Computed elastic constant C44, bulk modulus and Debye temperature for crystals of space group P-3m1

We calculated the elastic constant C44, bulk modulus and Debye temperature of 18 crystals of space group P-3m1 with PET-OMat-S in UPET 0.3.1, and the results are listed below. Keep in mind that the mean atomic mass column is taken from the formula, not from the calculations.

```
crystal      C44 (GPa)  mean atomic mass (u)  bulk modulus (GPa)  elastic Debye temperature (K)
CrPtTe2             10                125.57               78.52                         147.47
Hg2PdPt3Te6         19                154.87               52.04                         157.64
CaMg2Bi2            21                101.33               34.52                         203.38
Hf2Ti4CN            30                 71.81              124.01                         326.35
Ti2Nb4C3            33                 55.93              178.68                         422.40
CoAuSn2             48                123.33               94.17                         234.19
Ti3MoSi2            48                 49.29              159.96                         453.19
FeMo2               52                 82.58              207.77                         355.70
Ba2LaAl3O9          61                 42.57              155.55                         509.04
NiPtSn2             63                122.80              115.99                         249.18
FeCo2Si6            63                 38.02              143.07                         531.71
Ta2NbGe3            93                112.12              141.34                         257.16
Hf4Al2CN           100                 99.24              141.60                         397.13
HfNbN2             131                 74.85              287.06                         549.63
HfTi2N3            169                 52.71              252.30                         633.37
HfTi2C2N           171                 52.04              246.13                         686.36
Hf2TaC3            204                 95.66              254.92                         537.96
HfTa5C6            217                 96.28              298.47                         531.86
```

As a rule of thumb, the elastic constant C44 tends to be higher where the Debye temperature is higher. There are exceptions. Not all crystals follow this pattern. The Debye temperature is higher for Ti2Nb4C3 (422.40 K) than for NiPtSn2 (249.18 K), whereas the elastic constant C44 of Ti2Nb4C3 (33 GPa) is lower than that of NiPtSn2 (63 GPa). If we split the table, the 3 crystals that contain tantalum come to a mean elastic constant C44 of 171 GPa, against 68 GPa for all others.

A calculation of this kind cannot tell us whether a crystal can be made, and some of the crystals listed here exist only on paper.